Calculated volume per atom and density of crystals that contain zinc

This table brings together the volume per atom and density of 15 crystals that contain zinc. The numbers come from calculations with PBE in VASP 6.6.1.

```
crystal,volume per atom (Å³),density (g/cm³)
Zn3BH9 (P-3m1),7.76,3.6
ZnCuH3 (cubic perovskite),8.76,5.0
Zn2BeO3 (P-6m2),11.46,4.5
Zn3P (Cu3Au type),15.61,6.0
Zr3ZnN2 (P-62m),15.96,6.4
Zn2Ir (antifluorite),17.26,10.4
Zn3BiO (Pm-3m),17.45,8.0
ZnSe7 (Fm-3m),20.68,6.2
Zn3CdPt (Pm-3m),23.04,7.3
MgZn3Te4 (P4/mmm),24.77,6.1
Zn2Be5Cd2HgTe10 (Cm),27.62,5.6
MgZn2TeSe2 (P4mm),28.33,4.3
ZnCd2Se3 (P-4m2),28.83,5.1
Mg7ZnCd2Te10 (P1),34.29,4.2
ZnCd2Se2S (P6/mmm),35.74,3.7
```

Across this set, knowing the density of a crystal says little about its volume per atom. Mean atomic mass in u, divided by volume per atom in Å³ and multiplied by 1.6605, gives the density in g/cm³. The largest volume per atom belongs to ZnCd2Se2S and the smallest volume per atom to Zn3BH9, with 35.74 Å³ and 7.76 Å³ respectively. Close in density (5.0 g/cm³ and 5.1 g/cm³), ZnCuH3 and ZnCd2Se3 still end up well apart in volume per atom (8.76 Å³ and 28.83 Å³). Of all the crystals, 5 contain cadmium. Their mean volume per atom is 29.90 Å³, against 16.80 Å³ for the remaining ones.